# Maximum gap near the Fermi level and maximum atomic spin moment of point defects in crystals that contain nitrogen

This table holds the maximum gap near the Fermi level and maximum atomic spin moment of 7 point defects in crystals that contain nitrogen. The numbers come from r2SCANh calculations run in VASP 6.6.1. Structure relaxation was a separate step. It used another method, r2SCAN.

```json
[
  {"crystal": "Si5SnN8", "crystal structure": "Pm", "defect": "In-doped, cell of 28 atoms", "max. gap near the Fermi level (eV)": 2.78, "max. spin moment of an atom (μB)": 0.48},
  {"crystal": "Si3Ge3N8", "crystal structure": "P3", "defect": "Ge vacancy (site 1 of 2), cell of 27 atoms", "max. gap near the Fermi level (eV)": 2.08, "max. spin moment of an atom (μB)": 0.69},
  {"crystal": "Si2GeN4", "crystal structure": "R3m", "defect": "C-doped, cell of 28 atoms", "max. gap near the Fermi level (eV)": 1.81, "max. spin moment of an atom (μB)": 0.36},
  {"crystal": "ScAlInN3", "crystal structure": "P3m1", "defect": "N interstitial, cell of 49 atoms", "max. gap near the Fermi level (eV)": 1.60, "max. spin moment of an atom (μB)": 0.41},
  {"crystal": "Al4In2P5N", "crystal structure": "Cm", "defect": "P-on-Al antisite (site 3 of 4), cell of 24 atoms", "max. gap near the Fermi level (eV)": 0.42, "max. spin moment of an atom (μB)": 0.00},
  {"crystal": "SiGe3Sn2N8", "crystal structure": "R3m", "defect": "Sn vacancy (6-fold site), cell of 27 atoms", "max. gap near the Fermi level (eV)": 0.34, "max. spin moment of an atom (μB)": 0.51},
  {"crystal": "Sr4MgZnN4", "crystal structure": "Cmmm", "defect": "Sr vacancy (site 2 of 2), cell of 29 atoms", "max. gap near the Fermi level (eV)": 0.25, "max. spin moment of an atom (μB)": 0.46}
]
```

Of all crystals in the table, the Ge vacancy in Si3Ge3N8 has the largest maximum atomic spin moment (0.69 μB). The P-on-Al antisite in Al4In2P5N has the smallest maximum atomic spin moment (0.00 μB). We find no clear link between maximum gap near the Fermi level and maximum atomic spin moment in this data. Take the 4 crystals that contain silicon. On average, their maximum atomic spin moment is 0.51 μB. The other crystals average 0.29 μB.